**Table of maximum zone-centre phonon frequency without LO shift and formation energy for crystals of three elements**

The table lists the calculated maximum zone-centre phonon frequency without LO shift and formation energy of 12 crystals of three elements, obtained with MACE-MPA-0 in MACE.

```
crystal,structure,"max. phonon at Γ, no LO shift (cm⁻¹)",formation energy (eV/atom)
AuRhSn2,P-3m1,175,-0.35
Zn2GeO3,C2,600,-1.37
Sr2CaTe3,P-3m1,189,-1.74
Ba3GeO4,Pm-3m,247,-2.03
MnFeB2,Pmn2_1,710,-0.46
ScPdSi,P-62m,323,-0.98
HfCo3C2,P6/mmm,644,-0.17
Fe2PI,R-3m,304,0.03
Ta3Nb4C7,C2/m,640,-0.59
Mg3Zr2O7,I4/mmm,842,-2.61
CrSbN,P4/nmm,493,0.48
Cd4HgTe5,Imm2,144,-0.43
```

Among these crystals, CrSbN has the highest formation energy, at 0.48 eV/atom, and Mg3Zr2O7 the lowest formation energy, at -2.61 eV/atom. The data show no clear connection between the maximum zone-centre phonon frequency without LO shift and the formation energy. The mean formation energy is -2.00 eV/atom for the 3 crystals that contain oxygen and -0.47 eV/atom for the others.